Results for crystals of space group P-4m2: net spin moments per atom

The net spin moments per atom of 12 crystals of space group P-4m2 were computed at the LDA level with FLEUR MaX-R8.1. The table below gives the results. Structure relaxation had been done earlier with PBE. The mean atomic masses were derived from the formulas alone.

```
crystal,net moment per atom (μB),mean atomic mass (u)
Fe2Ni3Au3,0.99,109.8
MnFeNi3Pd3,1.17,75.8
Fe3Pd3Pt2,1.31,109.6
TiNbO4,0.13,34.1
Fe2Ni3Pt3,1.14,109.1
Mn2TeSe,2.41,79.1
VSiC2,0.07,25.8
MnHgS2,1.24,79.9
Fe3Ni3Pt2,1.36,91.7
Mn3Fe3Pt2,1.91,90.3
Fe3Co3Pt2,1.66,91.8
Fe2Co3Ni3,1.46,58.1
```

The net spin moment per atom was largest for Mn2TeSe, with 2.41 μB, and smallest for VSiC2, with 0.07 μB. No clear relation between the net spin moment per atom and the mean atomic mass appeared in this table.